For 20 crystals of three elements, the elastic constant C33 and elastic constant C44 were calculated with SevenNet 0.13.0 at the SevenNet-0 level and are given in the table.

| crystal | C33 (GPa) | C44 (GPa) |
|---|---|---|
| GaInS3 (R3c) | 22.28 | 0 |
| Na2SeO (P31m) | 65.49 | 0 |
| FeAsO3 (R3m) | 98.29 | 4 |
| LiRuN (P6_3mc) | 30.07 | 5 |
| Li6Tl5Cd (P3m1) | 37.11 | 5 |
| ZnSn2Te3 (P-3m1) | 65.74 | 7 |
| FeAuSe2 (R3m) | 67.06 | 10 |
| K4LiF5 (R-3m) | 60.02 | 18 |
| ThCo2H2 (P6/mmm) | 182.00 | 18 |
| NaInF4 (R-3m) | 72.41 | 28 |
| NbAl2Ru (I-4m2) | 239.70 | 29 |
| La3AlO6 (R-3) | 127.70 | 33 |
| YInN2 (P3m1) | 93.92 | 40 |
| LaYO3 (P3m1) | 146.00 | 54 |
| MgHfO3 (R-3) | 211.61 | 65 |
| Ni2CuPt12 (I4/m) | 240.13 | 71 |
| HfTi4N4 (I4/m) | 477.72 | 95 |
| Hf4C3O (R-3m) | 344.47 | 106 |
| TaNb3N4 (P-6m2) | 482.45 | 139 |
| Hf6C5N (P-3m1) | 411.86 | 160 |

The elastic constant C33 and the elastic constant C44 tend to increase together: crystals with a higher elastic constant C33 mostly have a higher elastic constant C44. One exception is FeAsO3. Its elastic constant C33 is higher than that of K4LiF5 (98.29 GPa against 60.02 GPa), but its elastic constant C44, 4 GPa, is lower than that of K4LiF5, 18 GPa. ThCo2H2 and YInN2 form another exception. Although ThCo2H2 has a higher elastic constant C33 than YInN2 (182.00 GPa and 93.92 GPa), the elastic constant C44 of ThCo2H2 (18 GPa) is lower than that of YInN2 (40 GPa). Separating the 4 crystals that contain hafnium from the others gives mean elastic constants C44 of 106 GPa and 29 GPa, respectively.